Computed band gaps for crystals of space group R3

For 8 crystals of space group R3, the band gaps were calculated with PBE in Quantum ESPRESSO 7.5 and are given below. Before these calculations, all structures were relaxed with PBEsol. Unlike the other columns, the mean atomic mass does not come from the calculations but from the formula.

```
crystal      mean atomic mass (u)  band gap (eV)
ScAl2Ga5O12                  32.0            3.6
YAl2Ga5O12                   34.2            3.1
LaAl2Ga5O12                  36.7            2.7
TiAl2BiO6                    40.7            0.0
LiTa2AgO6                    57.3            2.3
Co3PtSi4                     60.5            0.0
YScBi2O6                     64.8            2.5
AlGaIn2Se6                   80.0            0.0
```

Within one group, the band gap falls with each heavier member of the series ScAl2Ga5O12 3.6 eV, YAl2Ga5O12 3.1 eV, LaAl2Ga5O12 2.7 eV. Crystals with a higher mean atomic mass tend to have a smaller band gap. YScBi2O6 and TiAl2BiO6 do not follow this: YScBi2O6 has the higher mean atomic mass (64.8 u against 40.7 u), but its band gap is larger (2.5 eV against 0.0 eV).